Poisson's ratio, elastic constant C44, elastic constant C12 and mean nearest-neighbour distance for a set of crystals of space group Pm-3m

Below are the Poisson's ratio, elastic constant C44, elastic constant C12 and mean nearest-neighbour distance for 15 crystals of space group Pm-3m, calculated with PET-MAD-S 1.6 as implemented in UPET.

```
crystal   Poisson's ratio  C44 (GPa)  C12 (GPa)  mean nearest-neighbour distance (Å)
Hf4BC3             0.1858     143.89         77                                2.341
Y3ZnN              0.2177      51.87         40                                2.581
Y3PbC              0.2097      55.36         39                                2.660
La3AlC             0.2357      38.49         34                                2.802
La3ScN             0.2955      22.65         33                                2.782
Y3GaP4             0.2672      30.08         28                                2.809
Te                 0.4160       1.91         26                                3.189
YB6                0.2562      52.94         25                                1.814
Ca3TeC             0.1870      40.05         23                                2.704
Lu4Sb3P            0.1944      42.21         17                                2.956
Ca3AsF3            0.2032      27.83         16                                2.682
Ca3AsCl3           0.2138      21.62         12                                2.874
Ca3SbCl3           0.2169      18.04         11                                2.972
La4Bi3Sb           0.2482      15.86         10                                3.314
La3AlP             0.2624      13.55          5                                3.002
```

Looking at the mean nearest-neighbour distance, the extremes are La4Bi3Sb at 3.314 Å and YB6 at 1.814 Å. The mean nearest-neighbour distance and the elastic constant C44 broadly run against each other here: where the first is larger, the second is usually lower.

The trend breaks for Lu4Sb3P relative to La3ScN, where a larger mean nearest-neighbour distance (2.956 Å rather than 2.782 Å) comes with an elastic constant C44 that is higher, namely 42.21 GPa rather than 22.65 GPa. Likewise, the mean nearest-neighbour distance of La3AlC is larger than that of Ca3AsF3 (2.802 Å compared with 2.682 Å), although its elastic constant C44 (38.49 GPa) is higher than the 27.83 GPa found for Ca3AsF3.